The values of elastic constant C12 and maximum zone-centre phonon frequency without LO shift below were calculated, not measured. They cover 7 elemental crystals and were obtained with PBEsol in Quantum ESPRESSO 7.5.

```
crystal,C12 (GPa),"max. phonon at Γ, no LO shift (cm⁻¹)"
C (diamond),138.92,1307
C (P6_3/mmc),105.78,1312
Zr (hcp),70.34,162
Si (diamond),62.40,509
Hg (P6/mmm),37.93,74
Li (R-3m),12.72,279
Sr (hcp),10.67,95
```

C (diamond) has the highest elastic constant C12 in the table, at 138.92 GPa. Sr has the lowest, at 10.67 GPa. As a tendency, a higher elastic constant C12 goes with a higher maximum zone-centre phonon frequency without LO shift. The tendency does not hold for C (diamond) and C (P6_3/mmc). C (diamond) has a higher elastic constant C12 (138.92 GPa vs. 105.78 GPa). Its maximum zone-centre phonon frequency without LO shift is nonetheless lower (1307 cm⁻¹ vs. 1312 cm⁻¹).